# Table of ionisation energy, electron affinity and band gap for sheets that contain tellurium

The table lists the ionisation energy, electron affinity and band gap of 7 sheets that contain tellurium, calculated with r2SCAN+D3(BJ) in GPAW. Before these calculations, each structure was relaxed with PBE+D3(BJ).

```
crystal,form,ionisation energy (eV),electron affinity (eV),band gap (eV)
InCuTe2,5 layers,4.513,4.134,0.4
Bi2TeSe2,3 layers,5.625,4.731,0.9
BiSbTeSe2,"turned 180°, Se over Se",5.597,4.563,1.0
Bi2Te3,"parallel, Te over Te",5.305,4.210,1.1
Bi2Te2Se,single layer,5.581,4.385,1.2
Bi3SbTe6,single layer,5.393,4.183,1.2
InTe,"turned 180°, Te over Te",5.438,3.862,1.6
```

As a rule, the ionisation energy is higher where the electron affinity is larger. Bi2Te3 and InTe run against the tendency. Bi2Te3 has the larger electron affinity, 4.210 eV against 3.862 eV, yet the lower ionisation energy, 5.305 eV against 5.438 eV.